We take 16 crystals of space group Cmm2 that contain tungsten and compare their volume per atom and density, calculated with PET-OMat-S using UPET. Mean atomic mass is read off the composition, so it is not a result of the runs.

| crystal | volume per atom (Å³) | density (g/cm³) | mean atomic mass (u) |
|---|---|---|---|
| WMoO6 | 14.4 | 5.432 | 47.0 |
| TaWMo2Si8 | 13.9 | 7.785 | 65.1 |
| Hf2TiWO8 | 12.1 | 8.177 | 59.7 |
| IrRuW2O8 | 11.5 | 9.498 | 65.7 |
| TiW | 16.4 | 11.747 | 115.9 |
| NbWMo2 | 16.4 | 11.831 | 117.2 |
| NbW | 17.1 | 13.425 | 138.4 |
| W3Mo5 | 15.9 | 13.431 | 128.9 |
| Ta2NbWMo2 | 17.0 | 13.547 | 138.4 |
| Nb3W4Mo | 16.9 | 13.664 | 138.8 |
| WMo | 16.0 | 14.532 | 139.9 |
| TaAgW2 | 17.0 | 16.065 | 164.1 |
| TaW2Mo | 16.5 | 16.202 | 161.1 |
| Ta2W3Mo | 16.7 | 16.702 | 168.2 |
| Ta5W3 | 17.4 | 17.386 | 182.0 |
| TaW | 17.1 | 17.717 | 182.4 |

Sort by volume per atom and the mean atomic mass mostly climbs along, though a few crystals step out of line. NbW breaks this: its volume per atom is larger than that of Ta2W3Mo, 17.1 Å³ against 16.7 Å³, yet its mean atomic mass is lower, 138.4 u against 168.2 u.

For the 3 crystals that contain oxygen, the mean volume per atom comes to 12.7 Å³. The others average 16.5 Å³. Ta5W3 has the largest volume per atom in the table, 17.4 Å³, while IrRuW2O8 has the smallest, 11.5 Å³.